Using r2SCAN in VASP, the defect formation energy and maximum gap near the Fermi level were calculated for 10 germanium vacancies, and these values make up the table below.

| crystal | crystal structure | defect | defect formation energy (eV) | max. gap near the Fermi level (eV) |
|---|---|---|---|---|
| IrGeP | Pmn2_1 | Ge vacancy, cell of 23 atoms | 2.71 | 0.284 |
| K2GeAs2 | Ibam | Ge vacancy, cell of 29 atoms | 3.28 | 0.423 |
| Ge6Te5Se | Cm | Ge vacancy (site 2 of 6), cell of 35 atoms | 0.44 | 0.580 |
| ZnCu2GeS4 | I-42m | Ge vacancy, cell of 31 atoms | 3.51 | 0.731 |
| ZnGeP2 | I-42d | Ge vacancy, cell of 31 atoms | 4.55 | 1.059 |
| Cd2GeSnO6 | R3 | Ge vacancy, cell of 39 atoms | 12.22 | 1.638 |
| GeO2 | P4_2/mnm | Ge vacancy, cell of 47 atoms | 12.74 | 2.237 |
| LaYGeO5 | Pc | Ge vacancy (site 1 of 2), cell of 31 atoms | 9.55 | 2.335 |
| SiGe3O8 | C2/m | Ge vacancy (site 1 of 2), cell of 47 atoms | 11.92 | 2.415 |
| Mg2HfGeO6 | R3 | Ge vacancy, cell of 39 atoms | 10.93 | 3.600 |

The defect formation energy and the maximum gap near the Fermi level appear to be linked, since a higher defect formation energy generally comes with a larger maximum gap near the Fermi level in this set. One exception can be seen when comparing the Ge vacancy in GeO2 with the Ge vacancy in Mg2HfGeO6. Although the Ge vacancy in GeO2 has the higher defect formation energy (12.74 eV against 10.93 eV), its maximum gap near the Fermi level of 2.237 eV is smaller than that of the Ge vacancy in Mg2HfGeO6, which is 3.600 eV. Likewise, when the Ge vacancy in Cd2GeSnO6 is compared with the Ge vacancy in LaYGeO5, the defect formation energy is higher for the Ge vacancy in Cd2GeSnO6 (12.22 eV rather than 9.55 eV), and yet its maximum gap near the Fermi level is smaller (1.638 eV rather than 2.335 eV). Of all the crystals in the table, the Ge vacancy in Mg2HfGeO6 has the largest maximum gap near the Fermi level at 3.600 eV, while the Ge vacancy in IrGeP has the smallest maximum gap near the Fermi level at 0.284 eV.

It is assumed that the defects are neutral, and the energies correspond to exchanging atoms with the pure elements.